## Computed maximum shift of a host atom and maximum gap near the Fermi level for a set of bismuth vacancies in crystals that contain oxygen

This table gives calculated maximum shift of a host atom and maximum gap near the Fermi level for 12 bismuth vacancies in crystals that contain oxygen. The method is PBEsol, and the program is VASP 6.6.1.

```
crystal,crystal structure,defect,max. shift of a host atom (Å),max. gap near the Fermi level (eV)
CdBiClO2,–,"Bi vacancy, sheet, cell of 19 atoms",2.203,2.20
CoSnBi2O6,R3,"Bi vacancy (site 2 of 2), cell of 29 atoms",0.746,0.31
Li2NbBiO6,R3,"Bi vacancy, cell of 39 atoms",0.558,0.81
Al4Bi2O9,Pbam,"Bi vacancy, cell of 29 atoms",0.536,3.01
TiPbBi2O6,R3,"Bi vacancy (site 2 of 2), cell of 29 atoms",0.461,1.22
Bi2SO2,P-3m1,"Bi vacancy, cell of 29 atoms",0.410,1.91
Si3Bi4O12,I-43d,"Bi vacancy, cell of 37 atoms",0.397,3.65
AlFeBi2O6,R3,"Bi vacancy (site 2 of 2), cell of 39 atoms",0.295,0.36
AlBiO3,R3c,"Bi vacancy, cell of 39 atoms",0.238,3.24
ScAl2BiO6,R3,"Bi vacancy, cell of 39 atoms",0.218,3.52
Sc2BiClO4,P4/mmm,"Bi vacancy, cell of 31 atoms",0.211,2.00
Bi2SeO2,I4/mmm,"Bi vacancy, cell of 24 atoms",0.151,1.17
```

The Bi vacancy in Si3Bi4O12 has the largest maximum gap near the Fermi level in the table, 3.65 eV, and the Bi vacancy in CoSnBi2O6 has the smallest, at 0.31 eV. The maximum gap near the Fermi level does not follow the maximum shift of a host atom in any clear way within this set.